Comparing formation energy, mean nearest-neighbour distance and density across crystals that contain arsenic

For 8 crystals that contain arsenic, we compute the formation energy, mean nearest-neighbour distance and density with PET-MAD-S 1.6, using UPET, and collect the results in the table below.

| crystal | structure | formation energy (eV/atom) | mean nearest-neighbour distance (Å) | density (g/cm³) |
|---|---|---|---|---|
| KTlAs2F12 | P-1 | -2.509 | 1.888 | 4.5 |
| TiAs2 | Pnnm | -0.694 | 2.634 | 6.3 |
| Al2AsP | Pm | -0.671 | 2.396 | 3.1 |
| ScGaAs2 | R-3m | -0.658 | 2.682 | 5.5 |
| Al4GaAs2P3 | Imm2 | -0.643 | 2.388 | 3.3 |
| AlIn5As2P4 | Cm | -0.411 | 2.509 | 4.7 |
| Ga3In4As7 | C2 | -0.393 | 2.521 | 5.5 |
| Al2InSb2As | I-4m2 | -0.319 | 2.617 | 4.7 |

Most crystals follow one pattern here: the larger the mean nearest-neighbour distance, the higher the density. Al2AsP does not follow this trend. Its mean nearest-neighbour distance is larger than that of KTlAs2F12 (2.396 Å against 1.888 Å), but its density is lower (3.1 g/cm³ against 4.5 g/cm³). The mean nearest-neighbour distance is almost the same for TiAs2 (2.634 Å) and Al2InSb2As (2.617 Å). Their densities, 6.3 g/cm³ and 4.7 g/cm³, are clearly different.